## Change in volume per atom and distance to the site's neighbours of point defects in crystals that contain oxygen

Below are 12 point defects in crystals that contain oxygen. For each, the table gives change in volume per atom and distance to the site's neighbours as calculated with r2SCAN in the unnamed plane-wave code.

| crystal | crystal structure | defect | change in volume (%) | mean distance to neighbours (Å) |
|---|---|---|---|---|
| La3SbO3 | C2/m | 25% Ge | -0.46 | 3.79 |
| MgSiO3 | Cmcm | 16.7% Bi | 27.43 | 2.37 |
| ScTaO4 | P2/c | Si-doped, cell of 24 atoms | 5.21 | 2.27 |
| ZrO2 | P4_2/nmc | Cd-doped, cell of 48 atoms | 0.81 | 2.19 |
| ZnAl2O4 | spinel | 12.5% Se | 1.97 | 2.15 |
| Ca2CuO3 | Immm | F-doped, cell of 30 atoms | 1.13 | 2.02 |
| MgZn5O6 | Cm | 10% Fe | 0.58 | 1.98 |
| Ta2O5 | Cmmm | Ir-doped, cell of 28 atoms | -0.58 | 1.95 |
| GeO2 | rutile | Co-doped, cell of 24 atoms | -0.87 | 1.87 |
| BiVO4 | I4_1/amd | Nb-doped, cell of 36 atoms | 1.62 | 1.84 |
| CaV2O5 | Pmmn | 25% Nb | 2.54 | 1.79 |
| WO3 | P6/mmm | 3.7% Si | 2.74 | 1.63 |

The distance to the site's neighbours does not follow the change in volume per atom in any clear way in these data.